**Calculated density, formation energy and mean nearest-neighbour distance of crystals of three elements**

We calculate the density, formation energy and mean nearest-neighbour distance of 8 crystals of three elements with WC, using SIESTA, and collect the values in the table below. The column for mean atomic mass comes from the formula alone and not from the calculations.

| crystal | mean atomic mass (u) | density (g/cm³) | formation energy (eV/atom) | mean nearest-neighbour distance (Å) |
|---|---|---|---|---|
| FeHS2 (Pnnm) | 30.2 | 4.3 | −0.45 | 1.76 |
| Re3MoO12 (Pmmm) | 52.9 | 6.6 | −1.80 | 1.87 |
| HfV3N4 (Pm-3m) | 48.4 | 8.5 | −1.54 | 2.11 |
| Nb7MoN8 (P2/m) | 53.6 | 8.4 | −1.26 | 2.17 |
| Hf3Ta5Si8 (Pm) | 104.1 | 11.0 | −0.61 | 2.52 |
| BaTiS3 (P6_3/mmc) | 56.3 | 4.2 | −1.90 | 2.60 |
| InCuAg2 (P3m1) | 98.5 | 9.5 | 0.13 | 2.76 |
| LuAuSn (half-Heusler) | 163.5 | 11.5 | −0.81 | 2.84 |

Crystals with a larger mean nearest-neighbour distance tend to have a higher mean atomic mass as well, though the relation is not strict. HfV3N4 and Re3MoO12 go against this tendency: HfV3N4 has the larger mean nearest-neighbour distance (2.11 Å against 1.87 Å), yet its mean atomic mass is lower (48.4 u against 52.9 u). LuAuSn has the largest mean nearest-neighbour distance in the table, 2.84 Å, and FeHS2 has the smallest, 1.76 Å.